Each of the 8 crystals that contain phosphorus below was calculated with PBEsol in the unnamed plane-wave code, and the table gives the resulting volume per atom, density and density of states near the Fermi level.

```
crystal    structure  volume per atom (Å³)  density (g/cm³)  DOS within 0.2 eV of the Fermi level (states/eV per atom)
Li3Cu3AsP       P3m1                  13.3             4.93                                                      0.067
InB2PN2         Imm2                  16.4             3.29                                                      0.085
Ga3BiP2         P3m1                  23.6             5.63                                                      0.166
BaRu2P2       I4/mmm                  19.2             6.93                                                      0.323
Ga2PCl          R-3m                  19.4             4.40                                                      0.342
CaPt2P2       I4/mmm                  16.6             9.83                                                      0.360
ThP2          P4/nmm                  21.1             7.71                                                      0.433
TaVMoP3          P-6                  14.2             8.22                                                      0.474
```

On the whole, the density of states near the Fermi level rises with the density: where the density is higher, the density of states near the Fermi level tends to be higher too. One case against the tendency: Ga3BiP2 has a density of 5.63 g/cm³ and Ga2PCl one of 4.40 g/cm³, but the density of states near the Fermi level of Ga3BiP2 (0.166 states/eV per atom) is lower than that of Ga2PCl (0.342 states/eV per atom). The highest density of states near the Fermi level in the set belongs to TaVMoP3 at 0.474 states/eV per atom, the lowest to Li3Cu3AsP at 0.067 states/eV per atom.